Films that contain indium: work function, surface energy, mean nearest-neighbour distance and density of states near the Fermi level

This update covers 11 films that contain indium, with the work function, surface energy, mean nearest-neighbour distance and density of states near the Fermi level of each calculated with r2SCAN in VASP.

```
crystal,crystal structure,film,work function (eV),surface energy (J/m²),mean nearest-neighbour distance (Å),DOS within 0.2 eV of the Fermi level (states/eV per atom)
In2AsP(11-20),R-3m,3.9 Å,4.676,0.48,2.54,0.2
LiIn(110),CsCl type,18.9 Å,3.562,0.42,2.96,0.3
Al2GaInTe3Se(010),Immm,8.8 Å,4.372,0.28,2.84,0.4
InPd2(100),Pnma,8.4 Å,4.277,1.26,2.70,0.4
Lu2InPd2(100),P4/mbm,11.4 Å,3.350,1.41,2.82,0.5
InNi(110),CsCl type,8.8 Å,4.529,1.00,2.64,0.6
In2Ni3Sb2(001),C2/m,5.0 Å,4.308,0.55,2.55,0.6
Cr2In(110),I4/mmm,8.5 Å,4.733,1.44,2.33,0.6
CaIn2(11-20),P6_3/mmc,9.7 Å,3.974,0.88,3.06,0.6
ScInAu2(110),Heusler,4.7 Å,4.190,0.97,2.83,0.6
InAuO2(10-10),R-3m,3.8 Å,5.787,1.39,2.02,0.8
```

Where the mean nearest-neighbour distance is larger, the work function is usually smaller. Compare Al2GaInTe3Se(010) with InPd2(100). The mean nearest-neighbour distance is larger for Al2GaInTe3Se(010) (2.84 Å against 2.70 Å), but the work function of Al2GaInTe3Se(010) is larger (4.372 eV against 4.277 eV). The same happens with CaIn2(11-20) and Lu2InPd2(100). At 3.06 Å, CaIn2(11-20) has the larger mean nearest-neighbour distance (2.82 Å for Lu2InPd2(100)), and still its work function of 3.974 eV is larger than the 3.350 eV found for Lu2InPd2(100).